Ionisation energy, electron affinity, surface energy and minimum direct gap of films with (100) faces that contain phosphorus

All values of ionisation energy, electron affinity, surface energy and minimum direct gap in this table come from PBEsol calculations performed with VASP on 6 films with (100) faces that contain phosphorus.

```
crystal         crystal structure    film  ionisation energy (eV)  electron affinity (eV)  surface energy (J/m²)  minimum direct gap (eV)
AlInAsP(100)               Pmn2_1   6.1 Å                     5.4                   4.804                  0.787                     0.62
Ga3AsP2(100)               Cmc2_1  11.6 Å                     5.3                   3.961                  0.758                     1.58
NbPO5(100)                 P4/nmm  16.1 Å                     7.7                   5.272                  1.254                     2.60
Ga2AsP(100)                Pmn2_1   7.9 Å                     5.2                   4.144                  0.759                     1.08
AlIn2SbP2(100)               Imm2  10.5 Å                     4.9                   4.288                  0.590                     0.94
Ga2InP3(100)                I-4m2   5.9 Å                     5.2                   4.963                  0.843                     0.77
```

The lowest surface energy is found for AlIn2SbP2(100) (0.590 J/m²), the highest surface energy for NbPO5(100) (1.254 J/m²). In most cases, a larger electron affinity goes together with a higher surface energy. Compared with Ga3AsP2(100), AlIn2SbP2(100) has a larger electron affinity (4.288 eV vs. 3.961 eV) and still a lower surface energy (0.590 J/m² vs. 0.758 J/m²), contrary to the trend. A mean surface energy of 0.740 J/m² is found for the 3 entries that contain indium, while the remaining entries give 0.924 J/m².